# Formation energy and volume per atom for a set of crystals of four elements

This table covers 15 crystals of four elements. Its columns show the formation energy and volume per atom. Each value is the result of a calculation with BLYP+D3(BJ), done in SIESTA.

| crystal | structure | formation energy (eV/atom) | volume per atom (Å³) |
|---|---|---|---|
| Mg2SiGeO6 | R3 | -2.63 | 9.5 |
| Sr6GeSnO2 | Imm2 | -1.87 | 25.9 |
| Sr6SiGeO2 | Imm2 | -1.78 | 25.1 |
| Sr6GeCO2 | Imm2 | -1.51 | 23.6 |
| GaInCu2O4 | P-6m2 | -1.25 | 12.8 |
| AlGa3TlN5 | R3m | -0.59 | 12.7 |
| Cd3TeSeS | Imm2 | -0.53 | 29.5 |
| AlIn3AsP3 | Aem2 | -0.36 | 25.2 |
| AlGa3TlP5 | R3m | -0.33 | 21.9 |
| AlIn3SbP3 | Aem2 | -0.28 | 26.7 |
| AlGa3TlAs5 | R3m | -0.27 | 24.7 |
| AlInSbAs | Pmm2 | -0.26 | 28.7 |
| In6SbAs4P | Cm | -0.19 | 29.6 |
| AlInBiAs | Pmm2 | -0.14 | 30.2 |
| AlGa3TlSb5 | R3m | -0.05 | 30.9 |

Sort the crystals by volume per atom, and the formation energy mostly climbs along with it. Sr6GeSnO2 and AlGa3TlP5 go against the trend. The volume per atom is 25.9 Å³ for Sr6GeSnO2 and 21.9 Å³ for AlGa3TlP5. But the formation energy is -1.87 eV/atom for Sr6GeSnO2 and -0.33 eV/atom for AlGa3TlP5, so it is lower for Sr6GeSnO2. Group the crystals by whether they contain antimony. The 4 that do have a mean volume per atom of 29.0 Å³. The others have 21.9 Å³.